### Elastic constant C33, elastic constant C13, density and elastic constant C12 for a set of crystals that contain carbon

The following table collects calculated values of the elastic constant C33, elastic constant C13, density and elastic constant C12 for 6 crystals that contain carbon. Each value was obtained with PET-MAD-S 1.6, as implemented in UPET 0.3.1.

```
crystal	structure	C33 (GPa)	C13 (GPa)	density (g/cm³)	C12 (GPa)
K6SeC	P-6m2	24.95	6.6	1.979	148
GeSn2C	R3m	161.67	43.0	6.107	41
Ti4AlInC2	P-6m2	248.17	64.7	5.135	66
Ge4C	I-4m2	159.65	69.1	5.617	41
TaSi8SnC10	R3m	479.41	76.5	4.738	97
Zr6CN3	R3	322.87	100.1	6.788	85
```

A higher elastic constant C33 usually goes together with a higher elastic constant C13 in this table. GeSn2C and Ge4C run against this tendency. GeSn2C has the higher elastic constant C33 (161.67 GPa against 159.65 GPa), yet its elastic constant C13 is lower (43.0 GPa against 69.1 GPa).